## Minimum direct gaps, crystals that contain germanium

Calculated with optB88-vdW in CP2K: minimum direct gaps for 6 crystals that contain germanium. Before these runs, each structure was relaxed with rev-vdW-DF2. Mean atomic mass is taken from the formula alone.

| crystal | structure | mean atomic mass (u) | minimum direct gap (eV) |
|---|---|---|---|
| MgGeO2 | P4mm | 32.2 | 1.70 |
| Sc4GeTe7 | P-3m1 | 95.5 | 1.04 |
| Ge2Sb2Te5 | P-3m1 | 114.1 | 0.31 |
| ScGeBiTe4 | R3m | 119.6 | 0.80 |
| GeSb4Te7 | P-3m1 | 121.1 | 0.17 |
| GeBi4Te7 | P-3m1 | 150.1 | 0.44 |

A higher mean atomic mass generally goes with a smaller minimum direct gap here, though not in every case. Compare ScGeBiTe4 and Ge2Sb2Te5. ScGeBiTe4 has a higher mean atomic mass (119.6 u vs 114.1 u), but its minimum direct gap is larger: 0.80 eV vs 0.31 eV. With mean atomic mass at 119.6 u for ScGeBiTe4 and 121.1 u for GeSb4Te7, minimum direct gap still separates them: 0.80 eV and 0.17 eV. Minimum direct gap is largest for MgGeO2 (1.70 eV) and smallest for GeSb4Te7 (0.17 eV).